Sheets that contain sulfur: band gap, density of states near the Fermi level and layer spacing

For 7 sheets that contain sulfur, the band gap, density of states near the Fermi level and layer spacing were calculated with rev-vdW-DF2 in Quantum ESPRESSO, and the results are collected in the table.

| crystal | form | band gap (eV) | DOS within 0.2 eV of the Fermi level (states/eV per atom) | layer spacing (Å) |
|---|---|---|---|---|
| CoSO | 2 layers | 0.0 | 1.16 | 4.6350 |
| TaS2 | 5 layers | 0.0 | 0.51 | 5.9143 |
| NiPtS2 | 2 layers | 0.0 | 0.59 | 6.1382 |
| TaWTe2S2 | 2 layers | 0.0 | 0.69 | 6.4515 |
| SnTeS | turned 180°, Te over S | 0.0 | 0.45 | 7.0812 |
| YVS6 | 2 layers | 0.0 | 0.31 | 9.2113 |
| GeTe3S | 2 layers | 0.0 | 0.29 | 11.3759 |

Of the crystals in the table, GeTe3S has the largest layer spacing at 11.3759 Å, and CoSO has the smallest, at 4.6350 Å. As a rule, a higher density of states near the Fermi level goes with a smaller layer spacing, though the pattern is not strict. One counterexample is TaWTe2S2, whose density of states near the Fermi level of 0.69 states/eV per atom is higher than that of TaS2 (0.51 states/eV per atom), although its layer spacing, 6.4515 Å, is larger than the 5.9143 Å of TaS2.